**Computed mean nearest-neighbour distance, formation energy and density of crystals that contain oxygen**

Using SevenNet with SevenNet-l3i5, we calculated the mean nearest-neighbour distance, formation energy and density of 10 crystals that contain oxygen. Here are the numbers. Unlike the other columns, the mean atomic mass is simply worked out from the formula.

```
crystal     structure  mean nearest-neighbour distance (Å)  mean atomic mass (u)  formation energy (eV/atom)  density (g/cm³)
CsAlSiO4           P1                                1.848                 36.00                      -2.745            3.528
Li2Al3AgO6       C2/m                                2.001                 24.89                      -2.343            4.348
Sr3LiRuO6        R-3c                                2.160                 42.44                      -2.201            5.051
LaScTa2O8          Cm                                1.993                 56.15                      -3.146            6.701
GaBiO4         P3_121                                1.891                 57.12                      -1.000            5.541
SiO2               Cc                                1.621                 20.03                      -2.799            2.102
Ca2ZrNbO6        I4/m                                2.144                 36.03                      -2.922            4.532
SiO2           P6_222                                1.623                 20.03                      -2.789            2.372
Mg4HfSnO8        P2/m                                2.055                 37.32                      -2.606            5.361
KSrCO3F         P-6m2                                1.849                 29.39                      -2.458            2.917
```

As a rule of thumb for this table, the higher the density, the larger the mean nearest-neighbour distance, although the trend is not strict. One exception is LaScTa2O8 compared with Sr3LiRuO6: LaScTa2O8 has the higher density of the two (6.701 g/cm³ against 5.051 g/cm³), yet its mean nearest-neighbour distance is smaller (1.993 Å against 2.160 Å). The mean nearest-neighbour distance is largest for Sr3LiRuO6 (2.160 Å) and smallest for SiO2 (Cc) (1.621 Å).